**Computed volume per atom and minimum direct gap of crystals that contain selenium**

The volume per atom and minimum direct gap shown here for 10 crystals that contain selenium come from AM05 calculations run in VASP. No calculation is involved in the mean atomic mass, which is taken from the formula.

| crystal | structure | volume per atom (Å³) | minimum direct gap (eV) | mean atomic mass (u) |
|---|---|---|---|---|
| Rb2Se | antifluorite | 43.463 | 2.23 | 83 |
| Cd2TeSe | P3m1 | 31.623 | 0.23 | 108 |
| Pb2SeS | R-3m | 27.296 | 0.29 | 131 |
| Cd2SeS | P-4m2 | 26.743 | 0.78 | 84 |
| LiInSeS | I2_12_12_1 | 24.472 | 1.96 | 58 |
| KLiSe | P4/nmm | 24.382 | 2.65 | 42 |
| ZrHf3Se8 | P-42m | 23.000 | 0.37 | 105 |
| ZnSe | wurtzite | 22.637 | 1.34 | 72 |
| ZnSe | zinc blende | 22.581 | 1.30 | 72 |
| Zn3Se2S | P3m1 | 21.491 | 1.41 | 64 |

Crystals with a larger minimum direct gap mostly have a lower mean atomic mass. Against the tendency, Rb2Se has a larger minimum direct gap than Zn3Se2S (2.23 eV against 1.41 eV) and still a mean atomic mass that is higher, 83 u against 64 u. With 2.65 eV, KLiSe has the largest minimum direct gap listed, while Cd2TeSe has the smallest at 0.23 eV.